Calculated minimum optical phonon frequency, maximum zone-centre phonon frequency without LO shift, volume per atom and formation energy are tabulated for 15 crystals that contain gallium. Calculations were done with SevenNet-l3i5 in SevenNet 0.13.0.

| crystal | min. optical phonon at Γ (cm⁻¹) | max. phonon at Γ, no LO shift (cm⁻¹) | volume per atom (Å³) | formation energy (eV/atom) |
|---|---|---|---|---|
| ScGaSi2O7 (C2) | 142 | 1091 | 11.17 | -2.716 |
| SrTiGa2O6 (R32) | -327 | 742 | 11.34 | -2.173 |
| ScAlGaN3 (Cm) | 128 | 710 | 12.31 | -1.143 |
| LuGaO3 (C2/m) | -57 | 688 | 12.33 | -2.655 |
| YGaO3 (P6_3/mmc) | 99 | 661 | 12.81 | -2.698 |
| GaInCd2O5 (P6_3/mmc) | 21 | 545 | 14.13 | -1.374 |
| Ga4TeSeO4 (Cmmm) | -152 | 539 | 13.52 | -0.944 |
| CaGaO (P4/nmm) | 71 | 447 | 16.17 | -1.786 |
| Al2Ga3As2P3 (Imm2) | 63 | 407 | 21.82 | -0.467 |
| Al2Ga4As3P3 (P3m1) | 38 | 385 | 22.18 | -0.434 |
| AlGa4Sb2As3 (Cm) | 55 | 313 | 26.02 | -0.270 |
| TiMnGa2 (Cmmm) | 94 | 274 | 14.40 | -0.369 |
| GaFe3 (Cu3Au type) | 161 | 251 | 12.19 | -0.205 |
| Ga2In3Sb3As2 (R3m) | 24 | 194 | 31.43 | -0.131 |
| GaInSb2 (R-3m) | 32 | 101 | 26.81 | 0.014 |

A tendency is seen: as the maximum zone-centre phonon frequency without LO shift rises, the formation energy mostly falls. Compare SrTiGa2O6 (maximum zone-centre phonon frequency without LO shift 742 cm⁻¹, formation energy -2.173 eV/atom) with YGaO3 (maximum zone-centre phonon frequency without LO shift 661 cm⁻¹, formation energy -2.698 eV/atom). SrTiGa2O6 has the higher maximum zone-centre phonon frequency without LO shift, yet the higher formation energy. The mean formation energy is -2.049 eV/atom for the 7 crystals that contain oxygen and -0.376 eV/atom for all others. The formation energy ranges from -2.716 eV/atom for ScGaSi2O7 to 0.014 eV/atom for GaInSb2. In the phonon table, an imaginary frequency is listed as a negative value. Such a mode means that the structure is unstable as given.